# Computed mean nearest-neighbour distance, density of states near the Fermi level and formation energy, crystals that contain germanium

The table below lists the mean nearest-neighbour distance, density of states near the Fermi level and formation energy of 8 crystals that contain germanium, which I calculated with PBE in VASP 6.6.1.

| crystal | structure | mean nearest-neighbour distance (Å) | DOS within 0.2 eV of the Fermi level (states/eV per atom) | formation energy (eV/atom) |
|---|---|---|---|---|
| YTlGe | Cmcm | 3.020 | 0.5 | −0.39 |
| NbInGeC | R3m | 2.309 | 0.5 | 0.35 |
| NbSi4Ge2C3 | P3m1 | 2.109 | 0.4 | 0.10 |
| AuGe2Pb2 | Aea2 | 2.784 | 0.4 | 0.06 |
| FeGe | P6/mmm | 2.480 | 0.8 | −0.13 |
| Rh6SiGe | P4/mmm | 2.672 | 1.2 | −0.27 |
| Si4Ge5Pb | R3m | 2.463 | 0.1 | 0.14 |
| TiSiGe | F222 | 2.596 | 0.4 | −0.46 |

- I get the largest mean nearest-neighbour distance for YTlGe, at 3.020 Å, and the smallest mean nearest-neighbour distance for NbSi4Ge2C3, at 2.109 Å.
- On the whole, the mean nearest-neighbour distance is smaller where the formation energy is higher.
- I note AuGe2Pb2 against TiSiGe as an exception: the formation energy is 0.06 eV/atom vs. −0.46 eV/atom, so the formation energy of AuGe2Pb2 is higher, while its mean nearest-neighbour distance, 2.784 Å, is larger than the 2.596 Å I get for TiSiGe.